### Crystals of space group Cm that contain arsenic compared by band gaps

Using GPAW with PBE+D3, we calculated the band gaps of 7 crystals of space group Cm that contain arsenic. Here are the numbers. The geometries come from an earlier relaxation with r2SCAN. The mean atomic mass column is derived from the formula alone and is not part of the computed results.

```
crystal,mean atomic mass (u),band gap (eV)
Al2In4Sb3As3,92,0.00
Ga6Sb5As,92,0.00
AlGa2In2As5,77,0.25
Al5Ga3Sb3As5,68,0.32
AlIn2AsP2,66,0.92
Al5Ga3Sb2As6,65,0.73
Al5Ga3As8,59,1.10
```

As a rule of thumb for this table, the larger the band gap, the lower the mean atomic mass, although the trend is not strict. For AlIn2AsP2 against Al5Ga3Sb2As6 it works the other way: the larger band gap belongs to AlIn2AsP2 (0.92 eV against 0.73 eV), but the mean atomic mass of AlIn2AsP2 is higher (66 u against 65 u). Among the 4 crystals that contain antimony, the mean band gap comes to 0.26 eV. The other crystals reach a mean of 0.76 eV.